The table collects r2SCAN results from VASP 6.6.1 for the distance to the site's neighbours, change in volume per atom, density of states near the Fermi level and maximum atomic spin moment of 10 point defects in crystals that contain titanium.

```
crystal   crystal structure                      defect  mean distance to neighbours (Å)  change in volume (%)  DOS within 0.4 eV of the Fermi level (states/eV per atom)  max. spin moment of an atom (μB)
TiAu2                I4/mmm  Pt-doped, cell of 27 atoms                           2.8033                  -0.6                                                       0.55                               0.5
TiCo2Sn             Heusler  In-doped, cell of 32 atoms                           2.6404                  -0.1                                                       0.30                               1.2
Cs2TiPCl              P-6m2  As-doped, cell of 35 atoms                           2.5830                   0.9                                                       0.47                               1.4
TiN               rock salt  Ni-doped, cell of 32 atoms                           2.1261                  -0.3                                                       0.42                               1.5
TiCrB4               P6/mmm                     6.25% C                           1.6940                  -0.2                                                       0.31                               2.4
TiH               rock salt  Fe-doped, cell of 32 atoms                           2.1397                  -1.8                                                       0.69                               2.6
Ti3CrN4              P4/mmm   B-doped, cell of 32 atoms                           2.1265                   1.1                                                       0.35                               2.7
TiCrN2               P4/mmm  Fe-doped, cell of 32 atoms                           2.1486                   0.0                                                       0.29                               3.3
TiNbCN                P-6m2                    16.7% Mn                           2.0603                  -0.1                                                       0.45                               3.6
TiH2               fluorite  Mn-doped, cell of 24 atoms                           1.9168                  -0.4                                                       0.40                               3.7
```

The maximum atomic spin moment ranges from 0.5 μB for Pt-doped TiAu2 to 3.7 μB for Mn-doped TiH2. The distance to the site's neighbours mostly decreases as the maximum atomic spin moment increases: a larger maximum atomic spin moment usually comes with a smaller distance to the site's neighbours. The tendency does not hold for Fe-doped TiCrN2 and Ni-doped TiN. With a maximum atomic spin moment of 3.3 μB, Fe-doped TiCrN2 exceeds Ni-doped TiN (1.5 μB) in this respect, but its distance to the site's neighbours of 2.1486 Å is larger than that of Ni-doped TiN, which is 2.1261 Å. B-doped Ti3CrN4 also departs from the trend. It has the larger maximum atomic spin moment (2.7 μB against 2.4 μB for TiCrB4 with 6.25% C), yet its distance to the site's neighbours is larger (2.1265 Å against 1.6940 Å).